**Computed minimum direct gaps: crystals that contain silver**

For 14 crystals that contain silver, the minimum direct gaps were calculated with HSEsol. The calculations were run in VASP 6.6.1, and the results are collected in the table. The crystal structures had been relaxed with PBEsol before these calculations. The mean atomic mass is not a calculated result but follows from the formula. Calculations like these leave open whether all listed crystals can be made, since some of them exist only on paper.

| crystal | minimum direct gap (eV) | mean atomic mass (u) |
|---|---|---|
| Li7AgO4 (Cm) | 3.673 | 18.37 |
| AlAgO2 (P6_3/mmc) | 4.265 | 41.71 |
| Al2CuAgCl8 (P-4) | 4.323 | 42.41 |
| ScAgO2 (R-3m) | 4.018 | 46.21 |
| GaAgO2 (P6_3/mmc) | 3.466 | 52.40 |
| Y2CuAgCl8 (P-4) | 4.626 | 52.74 |
| In2CuAgCl8 (P-4) | 2.934 | 57.05 |
| TaAgO3 (cubic perovskite) | 3.569 | 67.36 |
| Ag5AsS4 (Cmc2_1) | 1.659 | 74.25 |
| Ba2AgClO2 (R-3m) | 3.982 | 75.00 |
| Ag2O (Pn-3m) | 1.190 | 77.25 |
| AgBiO2 (R-3m) | 3.058 | 87.21 |
| AgBiS2 (R-3m) | 1.706 | 95.24 |
| AgBiSe2 (R-3m) | 1.230 | 118.70 |

In general, the minimum direct gap is smaller where the mean atomic mass is higher. An exception is found for Y2CuAgCl8 and Li7AgO4: the mean atomic mass of Y2CuAgCl8 is higher (52.74 u against 18.37 u), yet its minimum direct gap is larger (4.626 eV against 3.673 eV). The tendency is also broken by Ba2AgClO2 and GaAgO2. With 75.00 u, the mean atomic mass of Ba2AgClO2 is higher than the 52.40 u of GaAgO2, whereas its minimum direct gap of 3.982 eV is larger than the 3.466 eV of GaAgO2. Among the listed crystals, 3 contain bismuth. Their mean minimum direct gap is 1.998 eV, against 3.428 eV for the others.